Density and lattice parameter a for a set of crystals of space group Aem2

Here we list density and lattice parameter a for 11 crystals of space group Aem2. The calculations used PBEsol and were run in the unnamed code. Whether a crystal can be made is not shown by these calculations. Some entries are known only in theory.

```
crystal      density (g/cm³)   a (Å)
ZnAu2SnSe4              7.24  8.2673
VMoSi2Ge2               7.02  9.0730
In2HgTe4                6.48  8.8206
GaFe2AgTe4              6.03  8.5330
ZrCdCu2Te4              5.97  8.7145
CdCu2SiTe4              5.87  8.4926
CsErSe3S                5.78  8.8910
CdCu2SiSe4              5.44  7.8870
AlGa3SbAsP2             4.52  8.0277
AlGaAg2S4               4.36  7.9185
CdCu2SiS4               4.34  7.4688
```

In most cases, the lattice parameter a is larger where the density is higher. This is a tendency, not a rule. ZnAu2SnSe4 is an exception. Its density is higher than that of CsErSe3S (7.24 g/cm³ against 5.78 g/cm³). Yet its lattice parameter a is smaller: 8.2673 Å against 8.8910 Å.